### Computed band gaps for a set of crystals with the fluorite structure

We start with 15 crystals with the fluorite structure. Their band gaps were calculated with PW91 in FLEUR MaX-R8.1, and the table shows the results. Before these calculations, the structures had been relaxed with another method, PBEsol. The column with the mean atomic mass follows from the formula alone, not from the calculations.

```
crystal,band gap (eV),mean atomic mass (u)
VH2,0.00,18
CaF2,7.45,26
TiO2,1.15,27
SrH2,0.85,30
CoSi2,0.00,38
SrF2,7.11,42
MoO2,0.39,43
LaH2,0.00,47
RuSi2,0.00,52
SrCl2,5.47,53
CeO2,2.01,57
BaF2,6.94,58
LuH2,0.00,59
PbF2,4.43,82
PbCl2,3.38,93
```

- We looked for a connection between mean atomic mass and band gap in these data but found none that is clear.
- Averaged over the 4 crystals that contain fluorine, the band gap is 6.48 eV. For the remaining crystals the average is 1.20 eV.
- In mean atomic mass, RuSi2 and SrCl2 hardly differ (52 u and 53 u). In band gap, on the other hand, they are clearly different (0.00 eV and 5.47 eV).
- For CaF2 7.45 eV, SrF2 7.11 eV, BaF2 6.94 eV, where one element is replaced by the next one down the same group, the band gap goes down at each step.